Computed values of density, formation energy and volume per atom for crystals that contain titanium

This table holds calculated density, formation energy and volume per atom for 8 crystals that contain titanium. I ran the calculations in VASP 6.6.1 at the PBEsol level. Unlike the other columns, the mean atomic mass comes from the formula, not from the calculations.

| crystal | structure | density (g/cm³) | mean atomic mass (u) | formation energy (eV/atom) | volume per atom (Å³) |
|---|---|---|---|---|---|
| LiHfTiBiO6 | R3 | 7.41 | 53.8 | -2.655 | 12.070 |
| ScTi3O4 | Cmmm | 5.37 | 31.6 | -2.624 | 9.768 |
| Ti2SnPb3O9 | Cm | 8.45 | 65.3 | -2.103 | 12.838 |
| TiTaWN3 | P-62c | 11.92 | 75.8 | -1.226 | 10.557 |
| Ti4Co7Si3Ge3 | R3m | 7.18 | 53.3 | -0.713 | 12.332 |
| TiH | P4_2/mmc | 4.20 | 24.4 | -0.439 | 9.669 |
| TiTaCo2Rh2Ru2 | Pmmm | 11.91 | 94.3 | -0.346 | 13.148 |
| Ti2In | I4/mmm | 6.45 | 70.2 | -0.175 | 18.075 |

Crystals with a higher density mostly have a higher mean atomic mass as well. The tendency does not hold for LiHfTiBiO6 and Ti2In. The density of LiHfTiBiO6 is higher (7.41 g/cm³ against 6.45 g/cm³), but its mean atomic mass (53.8 u) is lower than that of Ti2In (70.2 u).

The lower density of Ti2In comes from the larger volume per atom: 18.075 Å³ for Ti2In against 12.070 Å³ for LiHfTiBiO6. This more than makes up for the heavier atoms of Ti2In. The density ranges from 4.20 g/cm³ for TiH to 11.92 g/cm³ for TiTaWN3. Calculations of this kind do not show whether all of these crystals can be made, and some of them exist only on paper.